**Crystals that contain rubidium: calculated band gaps**

For 6 crystals that contain rubidium we calculated the band gaps with GLLB-SC, using GPAW. The results are collected in the table below. Keep in mind that the geometries come from an earlier relaxation with PBEsol. Unlike the other columns, the mean atomic mass needs no calculation, since the formula alone determines it.

```
crystal	structure	band gap (eV)	mean atomic mass (u)
RbF	rock salt	11.4	52.2
RbCl	rock salt	9.8	60.5
RbBr	rock salt	8.5	82.7
RbI	rock salt	7.3	106.2
CsRb3CuIrC4	P3m1	2.0	69.3
CsRb3Se6	Cm	1.7	86.3
```

- The largest band gap in the table belongs to RbF, and the smallest band gap belongs to CsRb3Se6.
- The table shows an inverse tendency between band gap and mean atomic mass. A larger band gap mostly comes with a lower mean atomic mass.
- When RbBr and CsRb3CuIrC4 are compared, the tendency is reversed: RbBr has the larger band gap, 8.5 eV against 2.0 eV, yet its mean atomic mass is higher, 82.7 u against 69.3 u.